Calculated minimum direct gap, volume per atom and density for crystals of space group Cc

We start from a table of 10 crystals of space group Cc. The columns give the minimum direct gap, volume per atom and density, which were obtained from PBE calculations run in VASP 6.6.1.

```
crystal     minimum direct gap (eV)  volume per atom (Å³)  density (g/cm³)
In2Se3                        0.618                 31.22            4.963
InSbTe3                       0.715                 38.49            5.344
Na3WN3                        1.782                 15.72            4.448
Al2GaP3                       1.980                 20.86            2.873
SrAgAsS3                      2.098                 24.80            4.091
Mg2VInO6                      2.179                 12.34            4.176
Na2In2GeS6                    2.256                 26.67            3.060
BaLiB3S6                      2.903                 23.19            2.402
Mg2VAlO6                      3.039                 11.73            3.151
Mg2SiGeO6                     3.598                 11.73            3.472
```

In most rows, the volume per atom is smaller when the minimum direct gap is larger. This is a tendency rather than a strict rule. An exception appears with Na2In2GeS6 and Na3WN3. Although Na2In2GeS6 has the larger minimum direct gap (2.256 eV against 1.782 eV), its volume per atom of 26.67 Å³ is larger than the 15.72 Å³ of Na3WN3. If we sort by minimum direct gap, Mg2SiGeO6 comes out on top with 3.598 eV and In2Se3 ends up last with 0.618 eV. Splitting the table helps here. The 3 crystals that contain magnesium average 2.939 eV in minimum direct gap, while the rest average 1.765 eV.